# Calculated Drude plasma energy and Debye temperature for crystals that contain copper

Listed are 16 crystals that contain copper with their Drude plasma energy and Debye temperature, all calculated with PBEsol as implemented in the unnamed code.

```
crystal    structure  Drude plasma energy (eV)  elastic Debye temperature (K)
Al2CuRu       P4/mmm                      5.61                          510.1
CuIrMo2         Pmm2                      5.16                          414.1
AlCuIr          P3m1                      5.61                          374.4
TaCuIr2       P4/mmm                      3.56                          366.3
CuPtMo2         Pmm2                      4.59                          352.0
Cu2PtRh         P4mm                      5.50                          350.7
Al2CuAg         Pmm2                      6.11                          344.8
AlCuAgIr        P3m1                      6.19                          341.7
CuIr          P4/mmm                      7.54                          317.6
Cu3AgPt2        P3m1                      6.95                          315.8
Cu2PtRh       I4/mmm                      5.53                          313.4
Li3Cu     Cu3Au type                      6.13                          311.2
YInCu2       Heusler                      4.95                          300.1
NbCu       NiAs type                      2.91                          280.1
BaGa3Cu         I4mm                      5.38                          274.2
La2CuAu       P4/mmm                      5.08                          169.0
```

Sorting by Debye temperature does not bring the Drude plasma energies into any clear order. The Debye temperature barely separates CuIr (317.6 K) from Cu2PtRh (I4/mmm) (313.4 K). The Drude plasma energy does: 7.54 eV against 5.53 eV.

The mean Debye temperature is 392.8 K for the 4 crystals that contain aluminium and 313.7 K for all others. Among these crystals, the highest Debye temperature belongs to Al2CuRu and the lowest Debye temperature to La2CuAu.